## Maximum shift of a host atom, defect formation energy and outward shift of the neighbours for a set of point defects in crystals that contain silicon

Calculations with PET-OMAD-S in UPET were carried out for 8 point defects in crystals that contain silicon, and the resulting maximum shift of a host atom, defect formation energy and outward shift of the neighbours are tabulated below.

| crystal | crystal structure | defect | max. shift of a host atom (Å) | defect formation energy (eV) | mean outward shift of neighbours (Å) |
|---|---|---|---|---|---|
| SiGe7Sn4 | P3m1 | Sn vacancy (site 3 of 4), cell of 35 atoms | 0.62 | 2.0 | -0.589 |
| Si2GeSn | Pmm2 | Si vacancy (next to 4 Sn), cell of 23 atoms | 0.51 | 1.1 | -0.392 |
| CaSi2 | R-3m | Si vacancy (site 1 of 2), cell of 23 atoms | 0.47 | 0.4 | -0.443 |
| Si6Ge5C | Pmm2 | C-on-Si antisite (site 4 of 4), cell of 48 atoms | 0.31 | 1.7 | -0.307 |
| Ti2SiGe | P2_1/m | Ti vacancy (site 2 of 4), cell of 31 atoms | 0.15 | 3.0 | -0.072 |
| PtIrSi2 | P2_1/m | Ir vacancy, cell of 31 atoms | 0.14 | 2.1 | -0.063 |
| TaW3Si8 | I4/mmm | Si vacancy (next to 5 Si, 2 Ta and 3 W), cell of 23 atoms | 0.09 | 2.5 | -0.014 |
| SiGe11 | Cm | Si-on-Ge antisite (site 3 of 11), cell of 36 atoms | 0.04 | 0.0 | -0.040 |

As a rule, though not without exceptions, the outward shift of the neighbours is smaller for those crystals whose maximum shift of a host atom is larger. If the Si vacancy in Si2GeSn is compared with the Si vacancy in CaSi2, the tendency is seen to be reversed. The maximum shift of a host atom of the Si vacancy in Si2GeSn (0.51 Å) is larger than that of the Si vacancy in CaSi2 (0.47 Å), whereas its outward shift of the neighbours (-0.392 Å) is larger than that of the Si vacancy in CaSi2 (-0.443 Å). All defects are taken as neutral. Their energies refer to atoms exchanged with the pure elements.